Listed below are 10 crystals of space group P3m1 that contain hydrogen together with their lattice parameter c and minimum direct gap. Each value comes from a calculation with r2SCAN in GPAW.

| crystal | c (Å) | minimum direct gap (eV) |
|---|---|---|
| BaGaGeH | 5.2721 | 0.51 |
| SrGaSnH | 5.1717 | 0.94 |
| SrGaGeH | 5.0087 | 0.96 |
| BaAlGeH | 5.2735 | 1.45 |
| SrGaSiH | 5.0004 | 1.51 |
| SrAlGeH | 4.9970 | 1.56 |
| CaGaSiH | 4.7755 | 1.60 |
| KYMgH6 | 3.8816 | 2.78 |
| KMgBiH6 | 4.3324 | 3.29 |
| CsMgBiH6 | 4.6365 | 3.43 |

The minimum direct gap and the lattice parameter c mostly move in opposite directions. A crystal with a larger minimum direct gap usually has a smaller lattice parameter c. Compare BaAlGeH and SrGaSnH: the minimum direct gap is larger for BaAlGeH (1.45 eV as opposed to 0.94 eV), yet the lattice parameter c of BaAlGeH is larger, at 5.2735 Å against 5.1717 Å. For SrGaSiH 5.0004 Å, SrGaGeH 5.0087 Å, SrGaSnH 5.1717 Å, where a single element moves down its group, the lattice parameter c goes up at each step. Of the crystals in the table, 3 contain magnesium. Their mean lattice parameter c is 4.2835 Å, while the remaining crystals average 5.0713 Å. At the upper end of the lattice parameter c values is BaAlGeH, with 5.2735 Å. At the lower end is KYMgH6, with 3.8816 Å.